# Calculated electron affinity, band gap and ionisation energy for films with (001) faces

With r2SCAN in VASP, we calculate the electron affinity, band gap and ionisation energy of 8 films with (001) faces and list them below. The structures come from an earlier relaxation with PBE.

| crystal | crystal structure | film | electron affinity (eV) | band gap (eV) | ionisation energy (eV) |
|---|---|---|---|---|---|
| PbS(001) | rock salt | 9.0 Å | 3.39 | 1.259 | 4.648 |
| Si3Ge(001) | C2/m | 13.4 Å, H-capped | 3.68 | 1.222 | 4.898 |
| VO2(001) | P4_2/mnm | 4.3 Å | 5.14 | 0.224 | 5.364 |
| AgCl(001) | rock salt | 14.0 Å | 4.20 | 1.512 | 5.717 |
| MgS(001) | rock salt | 13.1 Å | 2.42 | 3.366 | 5.781 |
| MgH2(001) | rutile | 6.0 Å | 1.79 | 4.157 | 5.950 |
| Al4GeO8(001) | C2/m | 22.8 Å | 4.40 | 2.524 | 6.920 |
| SiGeO4(001) | P2_1/c | 9.4 Å | 4.30 | 3.221 | 7.525 |

Where the band gap is larger, the ionisation energy tends to be higher too. PbS(001) and VO2(001) break the tendency. The band gap is larger for PbS(001) (1.259 eV, against 0.224 eV), while the ionisation energy is lower for PbS(001) (4.648 eV, against 5.364 eV). Of all entries, MgH2(001) shows the largest band gap (4.157 eV), while VO2(001) shows the smallest band gap (0.224 eV).